We used VASP with LDA to calculate the minimum direct gap and ionisation energy of 9 sheets that contain iodine, and the table summarizes what came out. The geometries used here come from earlier relaxations with PBE+D3(BJ).

\begin{tabular}{lrrr}
\hline
crystal & form & minimum direct gap (eV) & ionisation energy (eV) \\
\hline
BiI3 & single layer & 2.530 & 6.666 \\
LaYI2O2 & 2 layers & 3.467 & 6.545 \\
CaPb3I8 & 2 layers & 2.699 & 6.536 \\
BiSbS2I2 & 2 layers & 1.538 & 6.385 \\
AsI3 & single layer & 2.197 & 6.366 \\
CdGeI4 & 2 layers & 2.237 & 6.067 \\
Ga2Te2ICl & 4 layers & 1.399 & 5.805 \\
Bi2PICl2 & 2 layers & 1.041 & 5.328 \\
CuI & 3 layers & 1.593 & 4.978 \\
\hline
\end{tabular}

Of all the crystals listed, BiI3 has the highest ionisation energy (6.666 eV) and CuI the lowest (4.978 eV). The minimum direct gap and the ionisation energy broadly rise together: a larger minimum direct gap usually comes with a higher ionisation energy. CdGeI4 and BiSbS2I2 run against this tendency. Although the minimum direct gap of CdGeI4 is larger, 2.237 eV as against 1.538 eV, its ionisation energy (6.067 eV) is lower than that of BiSbS2I2 (6.385 eV). The comparison of CuI and Ga2Te2ICl does not fit the tendency either, since CuI has the larger minimum direct gap, 1.593 eV against 1.399 eV, while its ionisation energy is lower, 4.978 eV against 5.805 eV for Ga2Te2ICl.